**Single layers that contain iodine: calculated maximum atomic spin moment and mean nearest-neighbour distance**

Each row of the table below is one of 12 single layers that contain iodine. The columns give the maximum atomic spin moment and mean nearest-neighbour distance, which we calculated with PBEsol in VASP.

| crystal | max. spin moment of an atom (μB) | mean nearest-neighbour distance (Å) |
|---|---|---|
| MnPbI2Cl2 | 4.406 | 2.723 |
| MnI2 | 4.338 | 2.860 |
| FeICl | 3.410 | 2.564 |
| MgFeI2BrCl | 3.393 | 2.610 |
| FeI2 | 3.358 | 2.767 |
| VCrI6 | 2.981 | 2.694 |
| CrGaS2I2 | 2.814 | 2.502 |
| CrCoS2I2 | 2.726 | 2.392 |
| CoICl | 2.146 | 2.495 |
| NiIBr | 1.257 | 2.578 |
| CoI2 | 0.864 | 2.608 |
| Ni2AsI | 0.383 | 2.399 |

As a rule, a larger maximum atomic spin moment went along with a larger mean nearest-neighbour distance in this table. The rule was a tendency, and it had exceptions. Not all crystals followed this. Compared with VCrI6, FeICl had a larger maximum atomic spin moment, 3.410 μB against 2.981 μB, and still a smaller mean nearest-neighbour distance, 2.564 Å against 2.694 Å.

Likewise, CrGaS2I2 had a larger maximum atomic spin moment than CoI2 (2.814 μB versus 0.864 μB). Its mean nearest-neighbour distance, however, was smaller: we obtained 2.502 Å for CrGaS2I2 and 2.608 Å for CoI2. Of all the crystals, MnPbI2Cl2 had the largest maximum atomic spin moment (4.406 μB), while Ni2AsI had the smallest (0.383 μB).